**Table of calculated substitution energy and distance to the site's neighbours for tantalum-doped crystals**

All values of substitution energy and distance to the site's neighbours in the table refer to 16 tantalum-doped crystals and were computed with UPET 0.3.1 at the PET-OMat-S level.

```
crystal,crystal structure,defect,substitution energy (eV),mean distance to neighbours (Å)
YNbO4,C2/c,"Ta-doped, cell of 24 atoms",-0.98,1.91
ZrNbO4,P-4m2,"Ta-doped, cell of 24 atoms",2.68,1.94
GaN,wurtzite,"Ta-doped, +0.75% biaxial strain in the (0001) plane, cell of 36 atoms",1.32,2.01
MgTi2CdO6,R3,"Ta-doped, cell of 40 atoms",0.34,2.02
MoN,P6_3/mmc,"Ta-doped, cell of 32 atoms",-1.70,2.16
Zr3HfN4,Pm-3m,"Ta-doped, cell of 32 atoms",1.76,2.30
Cu2WP2Cl2,–,"Ta-doped, sheet, cell of 28 atoms",-1.09,2.34
NbWS4,–,"Ta-doped, sheet, cell of 36 atoms",-0.04,2.46
Ge,diamond,"Ta-doped, cell of 32 atoms",2.93,2.55
NiSi2,fluorite,"Ta-doped, cell of 24 atoms",2.51,2.56
GeSn,R-3m,"Ta-doped, cell of 28 atoms",2.70,2.62
Mo4Te4SeS3,–,"Ta-doped, sheet, cell of 48 atoms",-0.51,2.63
TiNiSi2,P4/mmm,"Ta-doped, cell of 32 atoms",0.91,2.67
TiNi3As4,P-3m1,"Ta-doped, cell of 32 atoms",1.04,2.69
TiCrCo4,F-43m,"Ta-doped, cell of 24 atoms",0.18,2.79
TiNbCo4,F-43m,"Ta-doped, cell of 24 atoms",-0.21,2.80
```

In this set of crystals, knowing the distance to the site's neighbours gives little indication of the substitution energy.